### Calculated maximum shift of a host atom and maximum gap near the Fermi level of sulfur vacancies

Listed below are the maximum shift of a host atom and maximum gap near the Fermi level of 16 sulfur vacancies. The numbers come from calculations with r2SCAN+rVV10 as the method and the unnamed code as the code.

```
crystal     crystal structure                                                                  defect  max. shift of a host atom (Å)  max. gap near the Fermi level (eV)
MoS2                 P6_3/mmc  S vacancy, +0.75% biaxial strain in the (0001) plane, cell of 23 atoms                            0.0                               0.279
Y2CS                     R-3m                                             S vacancy, cell of 27 atoms                            0.0                               0.399
MoTeS                      Cm                               S vacancy (site 2 of 3), cell of 26 atoms                            0.1                               0.470
Pb7TeSeS5                 R3m                               S vacancy (site 3 of 5), cell of 41 atoms                            0.1                               0.480
W2Se3S                   P3m1                                             S vacancy, cell of 23 atoms                            0.0                               0.498
PbSnS2                   Amm2                               S vacancy (5-fold site), cell of 23 atoms                            0.5                               0.500
Hf2SnSe3S3               P3m1                               S vacancy (site 2 of 3), cell of 62 atoms                            0.6                               0.573
GeSnSeS                    Pm                     S vacancy (next to 2 Ge and 1 Sn), cell of 31 atoms                            0.7                               0.597
ZrSnS4                   P2/m                     S vacancy (next to 2 Sn and 1 Zr), cell of 23 atoms                            0.4                               0.683
Cd4PbS5                  C2/m                              S vacancy (next to 6 Cd), cell of 29 atoms                            0.5                               0.739
SnS2                CdI2 type   S vacancy, +1.6% biaxial strain in the (0001) plane, cell of 26 atoms                            0.7                               0.812
CdHgS2                    R3m                     S vacancy (next to 1 Cd and 3 Hg), cell of 27 atoms                            0.7                               1.344
Zn2SeS                   P3m1                               S vacancy (site 1 of 3), cell of 47 atoms                            0.7                               1.498
Zn4SeS3                  P3m1                               S vacancy (site 2 of 3), cell of 31 atoms                            0.6                               1.573
BaS2                     C2/c                                             S vacancy, cell of 23 atoms                            0.6                               1.844
ZnCdSeS                  Pmm2   S vacancy, +0.75% biaxial strain in the (100) plane, cell of 31 atoms                            0.7                               1.934
```

No crystal here exceeds the S vacancy in ZnCdSeS in maximum gap near the Fermi level, which reaches 1.934 eV, and none falls below the S vacancy in MoS2, which comes to 0.279 eV. The maximum gap near the Fermi level and the maximum shift of a host atom move mostly in the same direction: a larger maximum gap near the Fermi level usually goes with a larger maximum shift of a host atom. The S vacancy in Zn4SeS3 and the S vacancy in GeSnSeS go against this tendency: the S vacancy in Zn4SeS3 has the larger maximum gap near the Fermi level (1.573 eV against 0.597 eV), yet its maximum shift of a host atom is smaller, 0.6 Å against 0.7 Å. If only the 3 crystals that contain zinc are taken, the mean maximum gap near the Fermi level is 1.668 eV. For the crystals that remain it is 0.709 eV.